Computed electron affinity, band gap and ionisation energy in films that contain indium

The values in this table were calculated, not taken from elsewhere: electron affinity, band gap and ionisation energy for 8 films that contain indium, from WC runs in PySCF. All structures had been relaxed with PBE first, and the calculations here were done on those.

| crystal | crystal structure | film | electron affinity (eV) | band gap (eV) | ionisation energy (eV) |
|---|---|---|---|---|---|
| In3SbP2(110) | – | 13 Å, Sb at the surface | 3.97 | 0.32 | 4.292 |
| InAs(110) | zinc blende | 6.6 Å | 4.49 | 0.45 | 4.949 |
| InBP2(11-20) | P3m1 | 3.7 Å | 4.46 | 0.87 | 5.332 |
| AlInSbP(11-20) | P3m1 | 8.5 Å | 4.04 | 0.89 | 4.931 |
| InSb(10-10) | wurtzite | 4.0 Å | 3.74 | 1.09 | 4.831 |
| In2S3(10-11) | R-3c | 5.5 Å | 4.70 | 1.30 | 6.004 |
| InP(11-20) | wurtzite | 8.4 Å | 4.01 | 1.42 | 5.423 |
| AlInP2(11-20) | R3m | 8.1 Å | 4.25 | 1.47 | 5.719 |

Crystals with a higher ionisation energy mostly had a larger electron affinity as well. InP(11-20) and InAs(110) did not fit this. The ionisation energy of InP(11-20) was higher (5.423 eV against 4.949 eV), but its electron affinity was smaller, 4.01 eV against 4.49 eV. Taking only the 3 crystals that contain antimony, I got a mean electron affinity of 3.92 eV. The others gave a mean of 4.38 eV. The smallest electron affinity belonged to InSb(10-10) (3.74 eV) and the largest electron affinity to In2S3(10-11) (4.70 eV).